# Crystals of three elements: volume per atom, formation energy and density

The volume per atom, formation energy and density of 6 crystals of three elements were obtained from PET-MAD-S 1.6 calculations run in UPET, and the results are tabulated here. The column of mean atomic mass was derived from the formulas alone.

```
crystal   structure  volume per atom (Å³)  formation energy (eV/atom)  mean atomic mass (u)  density (g/cm³)
Zn4HgTe5        R3m                  29.8                       -0.51                110.01             6.12
CdGeAs2        Aem2                  25.4                       -0.11                 83.72             5.47
Mg6Zn5In       Imm2                  19.2                       -0.04                 48.96             4.23
Hf2InC     P6_3/mmc                  17.5                       -0.84                120.95            11.50
CaPbF4       P4/mmm                  15.4                       -3.41                 53.88             5.80
Zr2HfN3        C2/m                  12.0                       -1.96                 67.16             9.30
```

In most cases, a larger volume per atom went with a higher formation energy. Zn4HgTe5 and Mg6Zn5In went against this. With a volume per atom of 29.8 Å³, Zn4HgTe5 exceeded Mg6Zn5In, at 19.2 Å³, yet the formation energy of Zn4HgTe5 was -0.51 eV/atom and thus lower than the -0.04 eV/atom of Mg6Zn5In.